**Table of volume per atom and density for crystals of space group Cmce**

Here we list 15 crystals of space group Cmce together with their volume per atom and density. The values are results of PBEsol calculations that we run in GPAW.

```
crystal      volume per atom (Å³)  density (g/cm³)
Ga                         19.394            5.970
WBi2O6                     13.355            9.640
Bi                         30.649           11.322
Ag2Te                      22.573            8.419
In                         27.857            6.849
Ag2Se                      19.539            8.349
Na2Te3                     30.258            4.706
Cu3AgO2                    13.906            6.578
Rb2CuBr2Cl2                29.372            3.757
Ba2PtH6                    13.806            6.359
CoSi2                      12.277            5.189
Ag2AuBi2                   22.609           12.202
CoGe2                      14.060            8.039
MgHfO3                     12.029            6.924
LaSO                       18.919            5.470
```

At the top of the range for volume per atom stands Bi with 30.649 Å³. At the bottom stands MgHfO3 with 12.029 Å³. In this table, volume per atom and density show no clear relation. The density follows from two numbers: the mean atomic mass and the volume per atom. Dividing the first, in u, by the second, in Å³, and multiplying by 1.6605 yields g/cm³.